This brief covers 10 crystals of space group Pbam. Their density and lattice parameter b were calculated with PET-OMAD-S, run in UPET 0.3.1.

| crystal | density (g/cm³) | b (Å) |
|---|---|---|
| Sc2Pt3Si2 | 11.0 | 8.665 |
| Cd2PbO4 | 8.8 | 9.949 |
| Cd2SnO4 | 7.6 | 9.912 |
| Sr2HfO4 | 6.8 | 10.168 |
| Zn2SnO4 | 6.4 | 9.571 |
| Ca2PbO4 | 6.1 | 9.726 |
| Ta2O5 | 5.9 | 11.884 |
| Ca5Ga2As6 | 4.3 | 13.040 |
| Nb2O5 | 3.6 | 11.959 |
| V2O5 | 3.1 | 11.850 |

The largest lattice parameter b belongs to Ca5Ga2As6 and the smallest lattice parameter b to Sc2Pt3Si2. As a tendency, a higher density goes with a smaller lattice parameter b.

Compare Cd2PbO4 with Zn2SnO4: the density is 8.8 g/cm³ against 6.4 g/cm³, so higher for Cd2PbO4, while the lattice parameter b of Cd2PbO4 is larger, 9.949 Å against 9.571 Å. Down one group of the periodic table, the lattice parameter b follows no single direction: V2O5 11.850 Å, Nb2O5 11.959 Å, Ta2O5 11.884 Å.